This table covers 10 point defects in crystals that contain oxygen. It shows maximum shift of a host atom and defect formation energy. Each value is a SevenNet-l3i5+D3(BJ) result from SevenNet.

```
crystal     crystal structure                                               defect  max. shift of a host atom (Å)  defect formation energy (eV)
Zr2SiGeO8                 I-4    Ge-on-Zr antisite (site 2 of 2), cell of 24 atoms                           0.10                           8.0
ScNbPb2O6                Amm2                    Cu interstitial, cell of 31 atoms                           0.72                           2.1
K2TaNbO6               P4/mmm                         Ta vacancy, cell of 39 atoms                           0.16                          17.7
LaTaSi2O8               I-4m2            O vacancy (site 1 of 2), cell of 35 atoms                           0.25                           5.3
Sc2Ga2SiO8               C2/m                    Li interstitial, cell of 40 atoms                           0.65                          -1.9
Ag2O                    Pn-3m                         Ag vacancy, cell of 23 atoms                           0.43                           0.4
Ta3NbO10                   Pm           O vacancy (site 7 of 10), cell of 27 atoms                           0.68                           5.3
Bi2SeO5                  Aem2           Bi vacancy (site 2 of 3), cell of 31 atoms                           0.66                           5.9
Mg2ZnCdO4              P4/mmm  O vacancy (next to 4 Mg and 2 Zn), cell of 31 atoms                           0.21                           5.8
NbBO4                I4_1/amd                         Nb vacancy, cell of 35 atoms                           0.11                          15.9
```

The Ta vacancy in K2TaNbO6 has the highest defect formation energy in the table, at 17.7 eV. The Li interstitial in Sc2Ga2SiO8 has the lowest defect formation energy, at -1.9 eV. Maximum shift of a host atom and defect formation energy tend to move in opposite directions. Where the maximum shift of a host atom is larger, the defect formation energy is mostly lower. The O vacancy in Ta3NbO10 goes against this. Its maximum shift of a host atom is larger than that of the Ag vacancy in Ag2O, 0.68 Å against 0.43 Å. Yet its defect formation energy is higher: 5.3 eV against 0.4 eV. The defects are neutral. Their energies are for atoms exchanged with the pure elements.